For 8 crystals of space group P4/nmm that contain tellurium, the table gives mean nearest-neighbour distance and density. The values come from LDA calculations run in CP2K 2026.2. The mean atomic mass follows directly from each formula and is not a result of the calculations.

<table>
<tr><th>crystal</th><th>mean atomic mass (u)</th><th>mean nearest-neighbour distance (Å)</th><th>density (g/cm³)</th></tr>
<tr><td>Bi2Te</td><td>182</td><td>3.1767</td><td>9.928</td></tr>
<tr><td>SnPbTe2</td><td>145</td><td>3.1305</td><td>7.695</td></tr>
<tr><td>Sb2Te</td><td>124</td><td>3.0440</td><td>7.197</td></tr>
<tr><td>ZrSnTe</td><td>113</td><td>2.9556</td><td>8.056</td></tr>
<tr><td>ZrGeTe</td><td>97</td><td>2.8229</td><td>7.750</td></tr>
<tr><td>As2Te</td><td>92</td><td>2.5975</td><td>6.318</td></tr>
<tr><td>FeTe</td><td>92</td><td>2.5426</td><td>7.345</td></tr>
<tr><td>ZrSiTe</td><td>82</td><td>2.7609</td><td>6.674</td></tr>
</table>

On the whole, mean atomic mass follows mean nearest-neighbour distance: where the mean nearest-neighbour distance is larger, the mean atomic mass tends to be higher. Compare ZrSiTe with FeTe. ZrSiTe has the larger mean nearest-neighbour distance, 2.7609 Å against 2.5426 Å, and still its mean atomic mass of 82 u is lower than the 92 u of FeTe. The mean nearest-neighbour distance is largest for Bi2Te and smallest for FeTe, at 3.1767 Å and 2.5426 Å respectively.